Fermi velocity, longitudinal speed of sound and elastic constant C12, calculated for crystals of the Cu3Au type

This brief covers 6 crystals of the Cu3Au type. Their Fermi velocity, longitudinal speed of sound and elastic constant C12 were calculated with AM05, run in SIESTA.

\begin{tabular}{lrrr}
\hline
crystal & mean Fermi velocity (×10⁵ m/s) & longitudinal speed of sound (km/s) & C12 (GPa) \\
\hline
Co3Au & 3.255 & 5.02 & 163 \\
Fe3Au & 3.554 & 4.87 & 162 \\
InAg3 & 12.266 & 3.63 & 89 \\
Ni3Au & 2.126 & 4.88 & 181 \\
Ag3Au & 11.102 & 3.65 & 110 \\
AuPt3 & 4.138 & 3.98 & 225 \\
\hline
\end{tabular}

On the whole, the longitudinal speed of sound falls as the Fermi velocity rises. Compare Co3Au with Ni3Au: the Fermi velocity is 3.255 ×10⁵ m/s against 2.126 ×10⁵ m/s, so higher for Co3Au, while the longitudinal speed of sound of Co3Au is higher, 5.02 km/s against 4.88 km/s. Of all the entries, Co3Au has the highest longitudinal speed of sound, at 5.02 km/s. The lowest longitudinal speed of sound, 3.63 km/s, is found for InAg3.